### Table of minimum direct gaps for crystals that contain fluorine

Below you find the minimum direct gaps of 11 crystals that contain fluorine. None of these values were measured. They were calculated with HSE06 in Quantum ESPRESSO 7.5. All structures had been relaxed in advance. That relaxation used PBEsol, a different method. The mean atomic mass is not a calculated result. It follows directly from the chemical formula.

<table>
<tr><th>crystal</th><th>mean atomic mass (u)</th><th>minimum direct gap (eV)</th></tr>
<tr><td>LaSF (P4/nmm)</td><td>63.3</td><td>2.3</td></tr>
<tr><td>LaOF (P4/nmm)</td><td>58.0</td><td>3.8</td></tr>
<tr><td>Cs2NiF6 (Fm-3m)</td><td>48.7</td><td>4.2</td></tr>
<tr><td>K2HF (P4/mmm)</td><td>24.6</td><td>5.2</td></tr>
<tr><td>KF (rock salt)</td><td>29.0</td><td>8.3</td></tr>
<tr><td>CaMgF4 (P4/mmm)</td><td>23.4</td><td>8.6</td></tr>
<tr><td>YF3 (R-3c)</td><td>36.5</td><td>9.3</td></tr>
<tr><td>MgF2 (fluorite)</td><td>20.8</td><td>9.3</td></tr>
<tr><td>ScF3 (ReO3 type)</td><td>25.5</td><td>9.3</td></tr>
<tr><td>CaF2 (fluorite)</td><td>26.0</td><td>9.7</td></tr>
<tr><td>AlF3 (ReO3 type)</td><td>21.0</td><td>10.8</td></tr>
</table>

A pattern appears when we sort by mean atomic mass. As the mean atomic mass becomes higher, the minimum direct gap mostly becomes smaller. Some crystals may break the pattern. Take YF3 and K2HF as a counterexample. Their mean atomic mass values are 36.5 u and 24.6 u. Their minimum direct gap values are 9.3 eV and 5.2 eV. So YF3 has the higher mean atomic mass, but its minimum direct gap is larger. Likewise, CaF2 and CaMgF4 do not fit the tendency. The mean atomic mass of CaF2, 26.0 u, is higher than the 23.4 u of CaMgF4. Even so, CaF2 has the larger minimum direct gap. Its value is 9.7 eV, while CaMgF4 has 8.6 eV. The minimum direct gap is largest for AlF3. Its value is 10.8 eV. The minimum direct gap is smallest for LaSF. Its value is 2.3 eV.